Density and volume per atom of crystals of space group C2

For 18 crystals of space group C2, density and volume per atom were calculated with PBEsol, using SIESTA 5.4.2. The results are collected below. The mean atomic mass needs no calculation, since it follows from each formula.

```
crystal       density (g/cm³)  mean atomic mass (u)  volume per atom (Å³)
MgSi2GeO7               3.842                  24.1                10.416
FeCuP2O7                4.122                  26.7                10.744
V2FeCuO7                4.292                  30.3                11.722
Si2GeO6                 3.358                  25.0                12.353
TiVSi3Ge                5.202                  42.6                13.604
W2MoSi5Ge               9.145                  75.2                13.652
Ge2SnO6                 4.702                  40.0                14.125
TiTaSi3Ge               7.367                  64.3                14.489
CoCu2SnS4               4.777                  54.1                18.812
CoCu2SnSe4              5.796                  77.6                22.226
Mg10GeBi                3.222                  43.7                22.532
Mg10InTl                3.446                  46.9                22.576
TaNbBi2                12.641                 173.0                22.719
Al3GaIn2As6             4.626                  69.2                24.824
CoCu2SnTe4              6.266                 101.9                27.002
ZnHg2Te3                8.361                 141.6                28.113
ZnCdHg4Te6              8.388                 145.5                28.800
Al2In4Sb3As3            5.136                  91.9                29.723
```

No crystal in the table exceeds the volume per atom of Al2In4Sb3As3, 29.723 Å³, and none falls below that of MgSi2GeO7, 10.416 Å³. Most crystals with a higher mean atomic mass also have a larger volume per atom, with some exceptions. The trend does not always hold. W2MoSi5Ge has a higher mean atomic mass than Mg10GeBi (75.2 u against 43.7 u), yet its volume per atom is smaller: 13.652 Å³ compared with 22.532 Å³.